This table covers 8 crystals that contain nickel. Listed are elastic constant C33 and shear modulus, calculated at the SevenNet-l3i5 level with SevenNet.

```
crystal            C33 (GPa)  shear modulus (GPa)
FeCo2Ni (P4/mmm)      665.49                  121
FeNiPt2 (P-6m2)       381.63                   62
NiPt2Sn (P4/mmm)      260.59                   51
Al7Co4Ni3 (P3m1)      246.54                   42
MnCo4Ni3 (P-4m2)      244.51                   89
Ni8Si7Ge (R3)         189.98                   29
ZnNiSn2 (P-3m1)       129.85                   22
Ba2CoNiSe4 (P4mm)      76.23                   16
```

Of all entries, FeCo2Ni shows the highest shear modulus and Ba2CoNiSe4 the lowest: 121 GPa against 16 GPa. Shear modulus generally follows elastic constant C33: crystals whose elastic constant C33 is higher mostly have a higher shear modulus. Compare NiPt2Sn and MnCo4Ni3: NiPt2Sn has the higher elastic constant C33 (260.59 GPa, 244.51 GPa), yet its shear modulus of 51 GPa is lower than that of MnCo4Ni3, 89 GPa. A similar elastic constant C33 does not mean a similar shear modulus: Al7Co4Ni3 and MnCo4Ni3 have 246.54 GPa and 244.51 GPa, but 42 GPa and 89 GPa.